### Results on mean nearest-neighbour distance and density for crystals that contain silver

So far, 16 crystals that contain silver have been calculated with PBE in the unnamed code, and their mean nearest-neighbour distance and density are listed in the table.

```
crystal        structure  mean nearest-neighbour distance (Å)  density (g/cm³)
In2AgAu5O4            Pm                                2.100             9.55
AlAgO2          P6_3/mmc                                1.986             6.09
Al8Ni2CuAgPt4       Imm2                                2.584             9.43
NiAgSnSb          Pmn2_1                                2.675             8.45
AgSbO3              C2/c                                1.976             5.26
CsAgAuCl3           Ama2                                2.662             4.31
AgSbO3               R-3                                2.100             6.38
Mg2AgPd           P4/mmm                                2.797             6.27
Cs3Ag3Bi2          P-6m2                                3.325             5.42
Li2AgGe             R-3m                                2.645             5.17
AgBr           rock salt                                2.920             6.26
GaAgTe2            I-42d                                2.711             5.68
Li4CuAgAs2           R3m                                2.616             4.94
NiAgW2              Pmmm                                2.601            14.75
LiAg4Sb2            R-3m                                2.886             7.77
NiCuAg4Sn2          Pmm2                                2.817             9.37
```

For mean nearest-neighbour distance, the range runs from 1.976 Å for AgSbO3 (C2/c) up to 3.325 Å for Cs3Ag3Bi2. In this table, density and mean nearest-neighbour distance show no clear relation to each other. With almost equal densities, 6.38 g/cm³ for AgSbO3 (R-3) and 6.26 g/cm³ for AgBr, the two still differ in mean nearest-neighbour distance: 2.100 Å against 2.920 Å.